## Elemental crystals: density of states near the Fermi level, shear modulus and Debye temperature

For each of 8 elemental crystals, density of states near the Fermi level, shear modulus and Debye temperature are given. These were obtained with r2SCAN+rVV10, run in VASP.

| crystal | DOS within 0.2 eV of the Fermi level (states/eV per atom) | shear modulus (GPa) | elastic Debye temperature (K) |
|---|---|---|---|
| Pb (diamond) | 0.2 | 9.6 | 104.06 |
| Ni (hcp) | 1.5 | 93.2 | 481.63 |
| Al (hcp) | 0.4 | 30.7 | 439.28 |
| Sn (diamond) | 0.0 | 25.0 | 213.10 |
| Cu (fcc) | 0.3 | 60.2 | 378.61 |
| W (bcc) | 0.4 | 162.5 | 383.37 |
| Te (Pmma) | 0.5 | 7.9 | 116.19 |
| Os (hcp) | 0.6 | 279.4 | 482.02 |

Of all entries, Os has the highest shear modulus (279.4 GPa) and Te the lowest (7.9 GPa). A higher Debye temperature mostly goes with a higher shear modulus here. Against this trend, the shear modulus of Ni (93.2 GPa) is lower than that of W (162.5 GPa), even though the Debye temperature of Ni (481.63 K) is higher than that of W (383.37 K). A close match in Debye temperature is found for Ni and Os, at 481.63 K and 482.02 K. In shear modulus they are clearly apart, at 93.2 GPa and 279.4 GPa.